**Point defects in crystals that contain oxygen: calculated maximum gap near the Fermi level and maximum atomic spin moment**

For 7 point defects in crystals that contain oxygen, we calculated the maximum gap near the Fermi level and maximum atomic spin moment with HSE06, using the unnamed code. The results are given below. The calculations start from structures previously relaxed with r2SCAN.

```
crystal   crystal structure                       defect  max. gap near the Fermi level (eV)  max. spin moment of an atom (μB)
LaAlO3                 R-3c                     7.14% Pb                                3.05                              0.24
Ag3SeNO3                R3c   Ge-doped, cell of 32 atoms                                0.87                              0.66
GeSn3O8                C2/m    V-doped, cell of 48 atoms                                3.10                              0.82
Li2O           antifluorite                      2.5% Cd                                4.08                              0.13
BiFeO3                  R3c    P-doped, cell of 30 atoms                                0.80                              3.93
Ta2O5                  Pmmn                       25% Al                                1.07                              0.94
LuVO4              I4_1/amd  V vacancy, cell of 35 atoms                                1.42                              1.13
```

Crystals with a larger maximum atomic spin moment tend to have a smaller maximum gap near the Fermi level. The V vacancy in LuVO4 departs from this trend. Its maximum atomic spin moment is larger than that of Ge-doped Ag3SeNO3 (1.13 μB against 0.66 μB), yet its maximum gap near the Fermi level is larger (1.42 eV against 0.87 eV). Of the crystals in the table, Li2O with 2.5% Cd has the largest maximum gap near the Fermi level (4.08 eV) and P-doped BiFeO3 the smallest maximum gap near the Fermi level (0.80 eV).